The volume per atom, formation energy and shear modulus of 20 crystals of three elements appear in the table that follows. They come from calculations with PET-OMAD-S, carried out in UPET. The mean atomic mass is simply worked out from the formula, and so stands apart from the calculated values.

```
crystal       structure  mean atomic mass (u)  volume per atom (Å³)  formation energy (eV/atom)  shear modulus (GPa)
MgBe9Ga2          P-62m                    20                10.987                      0.3172                25.99
RuWMo2          Heusler                   119                15.045                      0.1711                80.59
Cu6SnSb            Pmm2                    78                14.019                      0.0230                33.78
Mg5Zn5Ag2            Pm                    55                17.483                     -0.0023                24.86
Mg5Zn5Au2            Pm                    70                17.702                     -0.0440                20.01
Cu6SiSn            Pmm2                    66                12.690                     -0.0524                46.44
MgZnAu6          P4/mmm                   159                16.455                     -0.2716                26.25
Ti2Al5W            Pmm2                    52                15.339                     -0.2723                72.24
Al2AsP            P2_13                    40                19.765                     -0.3659                40.77
LuGaSn             Imma                   121                22.110                     -0.4220                21.01
Ti2GaB         P6_3/mmc                    44                14.318                     -0.4413                62.16
GaInPt     half-Heusler                   127                19.609                     -0.4652                21.50
Mo6SbSe8            R-3                    89                20.020                     -0.4659                34.55
ZnHgS2              R3m                    83                22.097                     -0.4749                22.65
SrAl2P2        P6_3/mmc                    41                22.297                     -0.7265                45.04
CaLaBi             Cmm2                   129                32.892                     -0.7418                12.63
Ca2SnSb            Amm2                    80                28.755                     -0.7594                19.99
ZrPdGe     half-Heusler                    90                18.835                     -0.8232                44.91
TiMo3N4            C2/m                    49                 9.706                     -0.9109               200.45
Cs4I3Br           Im-3m                   124                43.911                     -1.7121                 7.90
```

The highest shear modulus in the table belongs to TiMo3N4, at 200.45 GPa, and the lowest to Cs4I3Br, at 7.90 GPa. As a general tendency, where the shear modulus is higher, the volume per atom is smaller. This does not hold for every pair. Although the shear modulus of SrAl2P2 (45.04 GPa) is higher than that of Mg5Zn5Ag2 (24.86 GPa), the volume per atom of SrAl2P2 is larger: 22.297 Å³ against 17.483 Å³. Averaged over the 3 crystals that contain titanium, the shear modulus comes to 111.62 GPa, compared with 31.11 GPa for the rest.